The following table gathers the bulk modulus and mean nearest-neighbour distance of 8 crystals that contain nickel. All values come from calculations with HISS, carried out in the unnamed plane-wave code.

```
crystal	bulk modulus (GPa)	mean nearest-neighbour distance (Å)
NiSi2 (fluorite)	175.95	2.3157
Ti4NiPt3Ge4 (P-43m)	180.65	2.4776
Ti2NiPtGe2 (P-4m2)	178.01	2.4581
Ti4Ni3PtGe4 (P-43m)	176.38	2.4389
NiGe2 (fluorite)	128.61	2.4430
NiSiGe (P4/nmm)	153.31	2.3587
NiMo3 (Pm-3n)	291.35	2.4800
TiNiGe (half-Heusler)	175.31	2.4151
```

The mean nearest-neighbour distance ranges from 2.3157 Å for NiSi2 up to 2.4800 Å for NiMo3. We can see a general tendency here: where the mean nearest-neighbour distance is larger, the bulk modulus is mostly higher as well. NiGe2 is one case that doesn't fit. Its mean nearest-neighbour distance of 2.4430 Å is larger than the 2.3157 Å of NiSi2. Its bulk modulus of 128.61 GPa is lower than the 175.95 GPa of NiSi2. With 2.4776 Å and 2.4800 Å, Ti4NiPt3Ge4 and NiMo3 hardly differ in mean nearest-neighbour distance, and yet the bulk modulus of Ti4NiPt3Ge4, 180.65 GPa, is clearly distinct from that of NiMo3, 291.35 GPa.

Whether all of these crystals can be made is not something calculations of this kind reveal, and some exist only on paper.